The elastic constant C44 and Young's modulus of crystals of space group P4/mmm

Calculated with PET-OMat-S+D3(BJ) in UPET, the elastic constant C44 and Young's modulus of 8 crystals of space group P4/mmm are set out below.

```
crystal,C44 (GPa),Young's modulus (GPa)
RbKIBr,3.17,17
Rb2ICl,4.04,20
CsNaPb2Cl6,5.67,26
CsRbCa2I6,6.03,23
K2NiCl4,11.19,26
BaSrZr2O6,77.43,231
LiMg6InO8,114.21,254
YAlN2,146.65,338
```

Where the Young's modulus is higher, the elastic constant C44 is generally higher too. Compare CsNaPb2Cl6 with CsRbCa2I6: the Young's modulus is 26 GPa for CsNaPb2Cl6 and 23 GPa for CsRbCa2I6, so higher for CsNaPb2Cl6, whereas the elastic constant C44 of CsNaPb2Cl6, 5.67 GPa, is lower than that of CsRbCa2I6, 6.03 GPa. Averaged over the 3 crystals that contain rubidium, the Young's modulus is 20 GPa. For the others the mean is 175 GPa. The highest Young's modulus in the table belongs to YAlN2, at 338 GPa, and the lowest to RbKIBr, at 17 GPa.